# Band gap, mean nearest-neighbour distance and effective hole mass for a set of single layers

The table below lists the band gap, mean nearest-neighbour distance and effective hole mass of 11 single layers, all calculated with r2SCAN+rVV10 in the unnamed plane-wave code.

| crystal | band gap (eV) | mean nearest-neighbour distance (Å) | hole mass (mₑ) |
|---|---|---|---|
| CoMoTeO6 | 1.65 | 1.8464 | 5.86 |
| WMoO6 | 1.62 | 1.7670 | 1.15 |
| ScInTe3 | 0.84 | 2.8053 | 0.24 |
| PtSn2Se3S3 | 1.25 | 2.5166 | 0.40 |
| PbBi2Te4 | 1.31 | 3.1243 | 0.26 |
| TiGeO3 | 2.00 | 1.9128 | 1.25 |
| CrClO | 1.65 | 2.0886 | 0.89 |
| V2O5 | 2.53 | 1.6823 | 3.41 |
| SnS2 | 1.95 | 2.5696 | 0.45 |
| MgTiO3 | 3.95 | 1.9082 | 1.96 |
| ScGe2SbS5 | 0.93 | 2.6263 | 0.47 |

As a rule, though not always, a crystal with a larger mean nearest-neighbour distance has a smaller effective hole mass. MgTiO3 and WMoO6 go against this trend. MgTiO3 has the larger mean nearest-neighbour distance of the two (1.9082 Å against 1.7670 Å), yet its effective hole mass, 1.96 mₑ, is larger than that of WMoO6, 1.15 mₑ. Of the crystals listed, CoMoTeO6 has the largest effective hole mass, 5.86 mₑ, and ScInTe3 the smallest, 0.24 mₑ.